### Computed band gap, elastic constant C44 and Young's modulus for a set of crystals of three elements

The following table contains calculated band gap, elastic constant C44 and Young's modulus for 14 crystals of three elements. All calculations used PBE and were run in GPAW.

| crystal | band gap (eV) | C44 (GPa) | Young's modulus (GPa) |
|---|---|---|---|
| Na3AsSe4 (P-42_1c) | 0.5 | 5.5 | 19 |
| Cd3Se2S (I-4m2) | 0.6 | 23.1 | 44 |
| CdHgS2 (P-4m2) | 0.3 | 24.7 | 45 |
| Li2ZnAl (Heusler) | 0.0 | 56.8 | 55 |
| In2SbP (P3m1) | 0.0 | 19.2 | 58 |
| LiMg2Zn (Heusler) | 0.0 | 49.0 | 75 |
| LiGa2Ru (Heusler) | 0.0 | 84.9 | 118 |
| LiZnP (half-Heusler) | 1.3 | 54.1 | 121 |
| Ca3AsN (Pm-3m) | 0.8 | 48.1 | 121 |
| VRuSb (half-Heusler) | 0.2 | 45.6 | 132 |
| TiMoGe2 (P-6m2) | 0.0 | 110.4 | 184 |
| TaFeSb (half-Heusler) | 0.9 | 77.5 | 231 |
| Si3SnC4 (P-43m) | 1.7 | 185.4 | 347 |
| TiNbC2 (P4/mmm) | 0.0 | 185.9 | 504 |

The elastic constant C44 and the Young's modulus are positively correlated in this set, in that a higher elastic constant C44 usually goes together with a higher Young's modulus. Li2ZnAl and VRuSb provide a counterexample. The elastic constant C44 of Li2ZnAl is higher (56.8 GPa against 45.6 GPa), but the Young's modulus of Li2ZnAl is lower (55 GPa against 132 GPa). CdHgS2 and In2SbP also run counter to the trend: although the elastic constant C44 of CdHgS2 is higher (24.7 GPa compared with 19.2 GPa), its Young's modulus, at 45 GPa, is lower than that of In2SbP, at 58 GPa. TiNbC2 shows the highest elastic constant C44 of all entries, 185.9 GPa. At the other end of the range lies Na3AsSe4, with 5.5 GPa.